For 10 crystals of two elements, the band gaps were calculated with B3LYP using Quantum ESPRESSO, and the results are collected below. Crystal structures were taken from earlier PBE relaxations. The mean atomic mass was obtained from the formula of each crystal, not calculated.

```
crystal    structure  mean atomic mass (u)  band gap (eV)
CuI      zinc blende                    95           3.07
CuBr     zinc blende                    72           2.44
RbF         P6_3/mmc                    52           6.90
RbF        CsCl type                    52           8.22
RbF        rock salt                    52           7.68
RbF      zinc blende                    52           6.73
CaS        rock salt                    36           3.94
CrSi2         P6_422                    36           1.63
AlP      zinc blende                    29           2.98
TiO2            Pbca                    27           4.14
```

The table shows no clear relation between band gap and mean atomic mass. The band gap is largest for RbF (CsCl type), at 8.22 eV, and smallest for CrSi2, at 1.63 eV.